### Maximum zone-centre phonon frequency without LO shift and density of crystals that contain arsenic: calculated values

For 19 crystals that contain arsenic, the maximum zone-centre phonon frequency without LO shift and density were calculated with PET-OMat-S using UPET, and the values are given below.

```
crystal             max. phonon at Γ, no LO shift (cm⁻¹)  density (g/cm³)
Na2Al2SiAs (P4mm)                                    327            2.565
Ga6Sb3As2P (P3m1)                                    331            5.065
Cs2PdAs2 (Cmcm)                                      280            4.845
Mn3WAs2P2 (Pm)                                       355            8.306
Mg6BiAs3 (R-3m)                                      316            3.758
Ga3In4AsN6 (R3m)                                     649            6.177
GaSbAs2 (P-4m2)                                      197            4.880
Al2InSbAs2 (P3m1)                                    349            4.410
KEuPt2As2 (P-3m1)                                    211            8.109
Li2TiCoAs2 (P-4m2)                                   346            4.686
Al5InAs2N4 (Cm)                                      676            4.211
In4As3P (Amm2)                                       280            5.147
CuAsTe2 (P-4m2)                                      170            5.662
RbMg4ScAs4 (P2/m)                                    306            3.610
In2BAsP2 (I-4m2)                                     569            4.848
Ga8SbAs2P5 (R3m)                                     361            4.514
CdSiAs2 (I-42d)                                      368            4.857
GaNi2As (Pmn2_1)                                     269            7.920
MgSnAs2 (I-42d)                                      273            4.247
```

In this set, the maximum zone-centre phonon frequency without LO shift and the density appear to be unrelated. For Mn3WAs2P2 a density of 8.306 g/cm³ was obtained, the highest in the set, and for Na2Al2SiAs one of 2.565 g/cm³, the lowest.